## Survey of effective hole mass and formation energy across crystals that contain silicon

This table reports calculated effective hole mass and formation energy for 11 crystals that contain silicon. All values come from PBEsol calculations performed in VASP 6.6.1.

| crystal | structure | hole mass (mₑ) | formation energy (eV/atom) |
|---|---|---|---|
| HfSiGe2O8 | Pmmm | 1.8 | −2.352 |
| SiGeO4 | C2 | 4.6 | −2.285 |
| SnSiO4 | R3m | 3.1 | −2.059 |
| Ag2SiO3 | Cmcm | 1.1 | −1.421 |
| Zr2HfSi2GeN8 | Cm | 1.0 | −1.028 |
| ZrSiGeN4 | I2_12_12_1 | 0.9 | −0.938 |
| Si6GeC7 | R3m | 0.6 | −0.175 |
| Si5SnC6 | Pm | 0.6 | −0.029 |
| Si9Ge | I-4m2 | 0.2 | 0.004 |
| Si3Ge2 | C2/m | 0.2 | 0.010 |
| SiGe | P3m1 | 0.1 | 0.018 |

- Crystals with a higher formation energy tend to have a smaller effective hole mass, although the trend is not without exceptions.
- One departure from the trend concerns SiGeO4 and HfSiGe2O8. With −2.285 eV/atom against −2.352 eV/atom, SiGeO4 has the higher formation energy, but its effective hole mass (4.6 mₑ) is larger than that of HfSiGe2O8 (1.8 mₑ).
- SiGe shows the highest formation energy in the set, 0.018 eV/atom, while the lowest formation energy, −2.352 eV/atom, is found for HfSiGe2O8.
- Taking separately the 4 crystals that contain oxygen, one finds a mean formation energy of −2.029 eV/atom for them and of −0.305 eV/atom for the rest.